The table below lists the density of states near the Fermi level, Fermi velocity and volume per atom of 10 crystals that contain niobium, all calculated with PW91 in Quantum ESPRESSO.

\begin{tabular}{lrrrr}
\hline
crystal & structure & DOS within 0.2 eV of the Fermi level (states/eV per atom) & mean Fermi velocity (×10⁵ m/s) & volume per atom (Å³) \\
\hline
ZrNbN2 & P4/mmm & 0.458 & 8.154 & 11.453 \\
TaNbW2 & P4/mmm & 0.683 & 6.727 & 16.977 \\
TaNbMo & P3m1 & 0.951 & 4.822 & 17.252 \\
TiNbSi2 & Pmmm & 0.583 & 4.796 & 15.362 \\
NbN & NiAs type & 0.205 & 4.478 & 10.730 \\
NbC & NiAs type & 0.481 & 4.246 & 11.257 \\
NbP & NiAs type & 0.669 & 3.539 & 16.266 \\
HfNbN & P3m1 & 0.237 & 3.517 & 14.611 \\
TaNbC2 & P-6m2 & 0.839 & 3.279 & 11.630 \\
NbS & NiAs type & 1.325 & 2.849 & 16.047 \\
\hline
\end{tabular}

In this set, the volume per atom was largest for TaNbMo, with 17.252 Å³, and smallest for NbN, with 10.730 Å³. A higher density of states near the Fermi level tended to go with a larger volume per atom in this set. The tendency did not hold for NbC and HfNbN. Although the density of states near the Fermi level of NbC was higher (0.481 states/eV per atom, compared with 0.237 states/eV per atom), its volume per atom came out smaller (11.257 Å³, compared with 14.611 Å³). A mean volume per atom of 12.265 Å³ was found for the 3 crystals that contain nitrogen, and one of 14.970 Å³ for all others.